The table lists the maximum atomic spin moment and maximum gap near the Fermi level of 8 aluminium vacancies, all calculated with HSE06 in VASP. Relaxation of the crystal structures had been done beforehand with r2SCAN.

```
crystal     crystal structure                                       defect  max. spin moment of an atom (μB)  max. gap near the Fermi level (eV)
Al6P5N                   P31m   Al vacancy (site 1 of 3), cell of 35 atoms                              0.32                                0.94
AlAs                 wurtzite                 Al vacancy, cell of 35 atoms                              0.30                                1.44
InAlSb2                   R3m                 Al vacancy, cell of 27 atoms                              0.06                                0.73
Al3As2P                 I-4m2  Al vacancy (next to 4 As), cell of 29 atoms                              0.29                                1.02
Al5GaP6                    Cm   Al vacancy (site 3 of 5), cell of 35 atoms                              0.30                                1.02
Al2O3                     R3m   Al vacancy (5-fold site), cell of 34 atoms                              0.62                                3.96
Al5GaN6                  P3m1   Al vacancy (site 1 of 5), cell of 47 atoms                              0.54                                1.75
HfTiAl4O10               Amm2   Al vacancy (site 1 of 2), cell of 47 atoms                              0.68                                1.94
```

- Crystals with a larger maximum gap near the Fermi level mostly have a larger maximum atomic spin moment as well.
- An exception is the Al vacancy in AlAs against the Al vacancy in Al6P5N: the Al vacancy in AlAs has the larger maximum gap near the Fermi level of the two (1.44 eV against 0.94 eV), yet its maximum atomic spin moment of 0.30 μB is smaller than that of the Al vacancy in Al6P5N (0.32 μB).
- Of the entries, 3 contain phosphorus, and their mean maximum gap near the Fermi level is 0.99 eV, compared with 1.96 eV for the remaining crystals.